The table lists the maximum atomic spin moment, maximum gap near the Fermi level and defect formation energy of 12 point defects in crystals that contain oxygen, as calculated with PBE in ABINIT 10.8.3.

\begin{tabular}{lrrrrr}
\hline
crystal & crystal structure & defect & max. spin moment of an atom (μB) & max. gap near the Fermi level (eV) & defect formation energy (eV) \\
\hline
Zr3HfO8 & Amm2 & Li interstitial, cell of 25 atoms & 0.09 & 3.612 & 1.678 \\
AlInO3 & R3c & F interstitial, cell of 41 atoms & 0.16 & 2.189 & 2.134 \\
NaLiNb2O6 & R3 & Na vacancy, cell of 39 atoms & 0.06 & 3.083 & 4.383 \\
Li2CO3 & C2/c & Li vacancy, cell of 35 atoms & 0.14 & 5.084 & 4.699 \\
Ga2CdO4 & spinel & Cd vacancy, cell of 27 atoms & 0.46 & 1.298 & 5.160 \\
ScAlGa2O6 & Cm & Ga vacancy (site 2 of 2), cell of 29 atoms & 0.60 & 2.591 & 8.495 \\
AlGaO3 & R3c & Ga vacancy, cell of 39 atoms & 0.38 & 3.376 & 8.500 \\
Mg4SnPbO8 & F-43m & Mg vacancy, cell of 27 atoms & 0.42 & 0.445 & 8.921 \\
CsLiSO4 & P6\_3 & S vacancy, cell of 27 atoms & 1.42 & 2.385 & 13.452 \\
Zn2SiO4 & I-42d & Si vacancy, cell of 27 atoms & 0.62 & 1.858 & 14.176 \\
ZrHfSi2O8 & I-4m2 & Si vacancy (site 2 of 2), cell of 35 atoms & 0.82 & 3.683 & 14.726 \\
HfO2 & P2\_1/c & Hf vacancy, cell of 23 atoms & 0.65 & 3.709 & 16.253 \\
\hline
\end{tabular}

A general tendency is observed for the maximum atomic spin moment and the defect formation energy to rise together. The tendency is not followed by the Cd vacancy in Ga2CdO4 and the Ga vacancy in AlGaO3. Although the maximum atomic spin moment of the Cd vacancy in Ga2CdO4 is larger (0.46 μB against 0.38 μB), its defect formation energy is lower than that of the Ga vacancy in AlGaO3 (5.160 eV against 8.500 eV). The largest maximum atomic spin moment in the table is found for the S vacancy in CsLiSO4 (1.42 μB), the smallest for the Na vacancy in NaLiNb2O6 (0.06 μB).